Crystals that contain platinum: bulk modulus, elastic constant C44 and band gap

Below are 7 crystals that contain platinum. The bulk modulus, elastic constant C44 and band gap in the table come from r2SCAN calculations run in VASP 6.6.1.

| crystal | bulk modulus (GPa) | C44 (GPa) | band gap (eV) |
|---|---|---|---|
| YPt2 (cubic Laves) | 178.73 | 96.3 | 0.00 |
| TaPt (P4/mmm) | 267.62 | 160.0 | 0.00 |
| CoPtO2 (R-3m) | 265.27 | 85.4 | 0.00 |
| PtS (P4_2/mmc) | 144.86 | 29.1 | 0.69 |
| HfPtGe (half-Heusler) | 167.25 | 86.4 | 1.31 |
| Cs2PtF6 (Fm-3m) | 18.30 | 7.9 | 3.20 |
| Rb2PtH6 (Fm-3m) | 16.12 | 8.0 | 4.39 |

There is a tendency for the bulk modulus to be lower where the band gap is larger. HfPtGe has a larger band gap than PtS (1.31 eV vs. 0.69 eV), yet the bulk modulus of HfPtGe is higher: 167.25 GPa vs. 144.86 GPa.